### Crystals that contain tantalum: formation energy, density and volume per atom

The table below gives the formation energy, density and volume per atom of 10 crystals that contain tantalum. All values were obtained from r2SCAN calculations carried out in VASP 6.6.1.

| crystal | structure | formation energy (eV/atom) | density (g/cm³) | volume per atom (Å³) |
|---|---|---|---|---|
| TaCu | CsCl type | 0.1983 | 13.63 | 14.888 |
| ZrTaGe2 | P4/mmm | -0.3784 | 9.11 | 19.023 |
| TiTaNbAl5 | P4/mmm | -0.3874 | 5.89 | 16.103 |
| TaPt5 | C2/m | -0.5605 | 20.56 | 15.569 |
| CaTaPd4P4 | C2/m | -0.5855 | 7.68 | 16.652 |
| HfTa6NbC4 | Cm | -0.7194 | 13.77 | 14.117 |
| TaNbAsN | Cm | -0.7641 | 10.74 | 14.027 |
| Ta2PC | P6_3/mmc | -0.8435 | 12.44 | 13.514 |
| TaNb5C3N3 | P-62m | -0.9851 | 9.17 | 10.922 |
| TaNbV4N6 | Amm2 | -1.2724 | 8.38 | 9.279 |

Of the crystals considered, ZrTaGe2 has the largest volume per atom, at 19.023 Å³, whereas TaNbV4N6, at 9.279 Å³, has the smallest. A larger volume per atom is, on the whole, accompanied by a higher formation energy. This tendency is not without exceptions. CaTaPd4P4 has a larger volume per atom than TaCu (16.652 Å³ against 14.888 Å³), yet its formation energy is lower (-0.5855 eV/atom against 0.1983 eV/atom).